Table of electron affinity, ionisation energy and minimum direct gap for sheets that contain zirconium

We calculated the electron affinity, ionisation energy and minimum direct gap of 11 sheets that contain zirconium with HSE06@PBE, using GPAW 26.7.0, and collected the results in the table below. For the structures, we relied on a prior relaxation with r2SCAN+D3(BJ).

```
crystal             form  electron affinity (eV)  ionisation energy (eV)  minimum direct gap (eV)
ZrMo2O8         2 layers                   4.962                   9.989                     5.12
ZrPbBr6         3 layers                   3.542                   7.464                     3.94
ZrHfSn2S8       2 layers                   4.997                   7.191                     2.57
Zr3Se2S4        2 layers                   4.787                   6.618                     2.32
Zr2Hf3S10   single layer                   4.750                   6.949                     2.25
ZrHfS4      single layer                   4.737                   6.968                     2.23
Zr2HfSe6        3 layers                   4.734                   6.017                     2.09
ZrHf2Te2S4      2 layers                   4.646                   5.900                     1.77
ZrHfSe2S2   single layer                   4.708                   6.307                     1.66
ZrHf3Se8    single layer                   4.627                   6.005                     1.43
ZrHfSe4     single layer                   4.675                   6.022                     1.41
```

For the ionisation energy, the range runs from 5.900 eV for ZrHf2Te2S4 up to 9.989 eV for ZrMo2O8. There is a tendency for a higher ionisation energy to come with a larger minimum direct gap, with some exceptions. For ZrHfSe4 against ZrHf2Te2S4 it works the other way: the higher ionisation energy belongs to ZrHfSe4 (6.022 eV against 5.900 eV), but the minimum direct gap of ZrHfSe4 is smaller (1.41 eV against 1.77 eV). Likewise, ZrHfS4 has a higher ionisation energy than Zr3Se2S4 (6.968 eV vs. 6.618 eV) but a minimum direct gap that is smaller (2.23 eV vs. 2.32 eV). Among the 8 crystals that contain hafnium, the mean ionisation energy comes to 6.420 eV. The other crystals reach a mean of 8.024 eV.